Each row gives one of 8 oxygen vacancies, with the density of states near the Fermi level and defect formation energy calculated with PBEsol in GPAW.

```
crystal    crystal structure                                               defect  DOS within 0.4 eV of the Fermi level (states/eV per atom)  defect formation energy (eV)
KBa2Nb3O9              P-3m1            O vacancy (site 1 of 2), cell of 29 atoms                                                        0.3                           6.5
Ti2NbWO8                Cmmm   O vacancy (next to 2 Ti and 1 W), cell of 23 atoms                                                        0.5                           5.9
VCr2O4                spinel                          O vacancy, cell of 27 atoms                                                        0.6                           5.0
NbV3O8                  Cmmm            O vacancy (site 2 of 3), cell of 23 atoms                                                        0.5                           4.4
IrRu2WO8                Cmmm   O vacancy (next to 2 Ru and 1 W), cell of 23 atoms                                                        0.6                           4.3
RuO2                P4_2/mnm                          O vacancy, cell of 23 atoms                                                        0.7                           3.8
IrMoO5                  Amm2  O vacancy (next to 1 Ir and 2 Mo), cell of 27 atoms                                                        0.3                           3.5
MnO2                  rutile                          O vacancy, cell of 23 atoms                                                        0.3                           3.1
```

In this table, the density of states near the Fermi level and the defect formation energy show no clear relation. The defect formation energy ranges from 3.1 eV for the O vacancy in MnO2 to 6.5 eV for the O vacancy in KBa2Nb3O9. Crystals that contain niobium, 3 in number, average 5.6 eV in defect formation energy. The remaining ones average 3.9 eV.

All defects are treated as neutral. Their energies refer to atoms exchanged with the pure elements.